Computed maximum shift of a host atom and outward shift of the neighbours for iron vacancies in crystals that contain iron

The table below lists the maximum shift of a host atom and outward shift of the neighbours of 10 iron vacancies in crystals that contain iron, all calculated with PET-OMat-S in UPET.

```
crystal    crystal structure                                                                  defect  max. shift of a host atom (Å)  mean outward shift of neighbours (Å)
ZrFe2PbO6                 R3                              Fe vacancy (site 2 of 2), cell of 29 atoms                            0.5                                  0.29
FeSbO4                  Cmmm                                            Fe vacancy, cell of 23 atoms                            0.1                                  0.08
FePd3             Cu3Au type                                            Fe vacancy, cell of 31 atoms                            0.0                                  0.01
FeNiB2                 I-4m2                                            Fe vacancy, cell of 31 atoms                            0.1                                 -0.01
AlFe               CsCl type                                            Fe vacancy, cell of 31 atoms                            0.1                                 -0.02
FeCoNi                  P3m1  Fe vacancy, +1.5% biaxial strain in the (0001) plane, cell of 26 atoms                            0.0                                 -0.03
Fe6Ge2B                P-62m                             Fe vacancy (13-fold site), cell of 26 atoms                            0.1                                 -0.03
Fe                       bcc                                            Fe vacancy, cell of 31 atoms                            0.1                                 -0.07
MnFe3                 P4/mmm                             Fe vacancy (next to 8 Fe), cell of 31 atoms                            0.1                                 -0.07
CaFe2As2              I4/mmm                                            Fe vacancy, cell of 24 atoms                            0.2                                 -0.17
```

Of all entries, the Fe vacancy in ZrFe2PbO6 has the largest outward shift of the neighbours at 0.29 Å, and the Fe vacancy in CaFe2As2 has the smallest outward shift of the neighbours at -0.17 Å. For these crystals, maximum shift of a host atom and outward shift of the neighbours do not follow each other in any clear way.